Crystals of space group Pmm2: mean nearest-neighbour distance, transverse speed of sound and formation energy

The table lists the mean nearest-neighbour distance, transverse speed of sound and formation energy of 12 crystals of space group Pmm2. All values were calculated with PBEsol in the unnamed plane-wave code.

```
crystal	mean nearest-neighbour distance (Å)	transverse speed of sound (km/s)	formation energy (eV/atom)
Al3BAsP3	2.26	4.20	-0.301
HfTi2TaN4	2.15	3.92	-1.673
PtRuW2	2.72	3.00	-0.129
AlCuRu2	2.59	2.94	-0.052
AlInAsP	2.45	2.85	-0.339
GaIn5SbP5	2.54	2.47	-0.176
AlIn3SbAsP2	2.52	2.46	-0.195
Ge7Pb	2.49	2.45	0.101
AlGa2InSb4	2.68	2.27	-0.096
In6Sb3AsP2	2.67	2.09	-0.101
AlGa3Bi3P	2.62	1.92	0.000
InCuAg2	2.80	1.64	0.004
```

There is an inverse tendency between transverse speed of sound and formation energy. Crystals with a higher transverse speed of sound mostly show a lower formation energy. AlCuRu2 and AlIn3SbAsP2 run against this trend. AlCuRu2 has the higher transverse speed of sound (2.94 km/s against 2.46 km/s). Yet its formation energy is higher, at −0.052 eV/atom against −0.195 eV/atom. Of the crystals listed, 6 contain indium. These have a mean transverse speed of sound of 2.30 km/s, compared with 3.07 km/s for the remainder.